Computed maximum zone-centre phonon frequency without LO shift and elastic constant C44 of crystals that contain germanium

For 19 crystals that contain germanium, the table gives the maximum zone-centre phonon frequency without LO shift and elastic constant C44, as calculated with MACE-MPA-0 in MACE.

| crystal | max. phonon at Γ, no LO shift (cm⁻¹) | C44 (GPa) |
|---|---|---|
| Ca2SiGeO6 (Fm-3m) | 862 | 177.6 |
| MoSiGe (I4mm) | 317 | 127.5 |
| Si3Ge3N8 (R3) | 877 | 105.2 |
| HfGeO4 (I-4m2) | 698 | 55.3 |
| ZrHfGe2O8 (P-4m2) | 700 | 51.0 |
| CoWGe (P3_112) | 221 | 42.5 |
| GeB4 (R-3m) | 776 | 42.4 |
| SiGe (P3m1) | 400 | 40.2 |
| SiGe11 (P3m1) | 345 | 38.2 |
| Si5Ge2C3 (R3m) | 737 | 36.3 |
| Pt7SiGe (P3m1) | 299 | 34.0 |
| ZrHfGeSnO6 (R3m) | 741 | 29.1 |
| Pt8SiGe3 (P-6m2) | 289 | 27.4 |
| Ge4Pb (I-4m2) | 241 | 26.7 |
| CdGeAs2 (I-42d) | 232 | 25.2 |
| Co5Si3Ge2 (P4/mmm) | 398 | 19.5 |
| SrGeS3 (cubic perovskite) | 163 | 15.6 |
| GeSnS2 (P4/mmm) | 143 | 14.2 |
| Mg2TiGeSe6 (R3) | 237 | 7.4 |

The elastic constant C44 is highest for Ca2SiGeO6 (177.6 GPa) and lowest for Mg2TiGeSe6 (7.4 GPa). The maximum zone-centre phonon frequency without LO shift tends to be higher where the elastic constant C44 is higher. An exception: the elastic constant C44 of CoWGe is higher than that of Co5Si3Ge2 (42.5 GPa against 19.5 GPa), but its maximum zone-centre phonon frequency without LO shift is lower (221 cm⁻¹ against 398 cm⁻¹). Average elastic constant C44 of the 4 crystals that contain oxygen: 78.2 GPa. Of the others: 40.2 GPa.